For 10 crystals of three elements, Fermi velocity and density of states near the Fermi level were calculated with optB88-vdW using SIESTA 5.4.2. The results are listed below. Geometries come from an earlier relaxation with r2SCAN.

```
crystal          mean Fermi velocity (×10⁵ m/s)  DOS within 0.2 eV of the Fermi level (states/eV per atom)
BSbN2 (R3m)                               5.053                                                       0.22
Fe2RuSn (F-43m)                           3.071                                                       0.67
HfNbC (R3m)                               3.769                                                       0.67
AlWMo (I4mm)                              3.491                                                       0.79
Fe2NiSn (F-43m)                           3.633                                                       0.70
TiMoSi2 (Pmm2)                            5.130                                                       0.47
NaNiO2 (C2/m)                             1.333                                                       0.17
HfTaC (P3m1)                              3.019                                                       0.93
TaNbC (P3m1)                              3.380                                                       0.31
TiTaC (P3m1)                              2.692                                                       0.97
```

Across these crystals, density of states near the Fermi level and Fermi velocity vary without a clear connection. Of all entries, TiTaC shows the highest density of states near the Fermi level and NaNiO2 the lowest: 0.97 states/eV per atom against 0.17 states/eV per atom.